We calculated the volume per atom and shear modulus of 9 crystals that contain gallium with PET-OMat-S, using UPET. The results are listed below.

| crystal | structure | volume per atom (Å³) | shear modulus (GPa) |
|---|---|---|---|
| GaIn3Bi2Sb2 | Cm | 36.7 | 16.37 |
| Al2GaIn2Sb5 | C2 | 32.5 | 22.95 |
| GaIn2SbAs2 | I-4m2 | 29.8 | 23.20 |
| Ga5Bi2Sb3 | R3m | 31.5 | 23.87 |
| Ga4InSb4P | R3m | 29.4 | 25.12 |
| AlGa3Sb2P2 | I2_12_12_1 | 25.2 | 35.55 |
| MnGa2 | P4/mmm | 16.1 | 68.43 |
| Sc5GaN6 | P-62m | 13.3 | 72.63 |
| ZrNb2Ga9 | C2/m | 16.6 | 75.52 |

Of all entries, GaIn3Bi2Sb2 has the largest volume per atom (36.7 Å³) and Sc5GaN6 the smallest volume per atom (13.3 Å³). There is a tendency for the shear modulus to be lower when the volume per atom is larger. The tendency does not hold for Ga5Bi2Sb3 and GaIn2SbAs2. Although Ga5Bi2Sb3 has a larger volume per atom (31.5 Å³ against 29.8 Å³), its shear modulus of 23.87 GPa is higher than the 23.20 GPa of GaIn2SbAs2.